Below you find the estimated Vickers hardness and Debye temperature for 13 crystals that contain arsenic. The numbers are calculated values. We used PBEsol in VASP 6.6.1.

| crystal | estimated Vickers hardness (GPa) | elastic Debye temperature (K) |
|---|---|---|
| In4SbAsP2 (P-42m) | 3.89 | 241.32 |
| In6As5N (P31m) | 4.07 | 243.04 |
| In3As2P (I-4m2) | 4.22 | 252.71 |
| Al2In2SbAs2P (Amm2) | 4.59 | 285.96 |
| Ga6Sb3AsP2 (Pm) | 5.38 | 298.54 |
| Al5As4P (I-4m2) | 6.14 | 403.50 |
| Ga4SbAs2P (Pmm2) | 6.29 | 328.01 |
| Ga2AsN (P-4m2) | 7.32 | 383.52 |
| AlB3As4 (Amm2) | 12.12 | 541.46 |
| AlB3As4 (P-43m) | 12.50 | 549.51 |
| B3AsPN (P3m1) | 13.88 | 723.70 |
| B4AsP3 (Amm2) | 23.09 | 924.21 |
| B3AsN2 (I-4m2) | 33.39 | 1127.85 |

B3AsN2 has the highest Debye temperature in the table, at 1127.85 K. In4SbAsP2 has the lowest Debye temperature, at 241.32 K. Crystals with a higher estimated Vickers hardness tend to have a higher Debye temperature as well. Ga4SbAs2P and Al5As4P break the pattern. Ga4SbAs2P has the higher estimated Vickers hardness, at 6.29 GPa against 6.14 GPa. Its Debye temperature, 328.01 K, is lower than the 403.50 K of Al5As4P. The 5 crystals that contain boron have a mean Debye temperature of 773.35 K. For the others the mean is 304.57 K.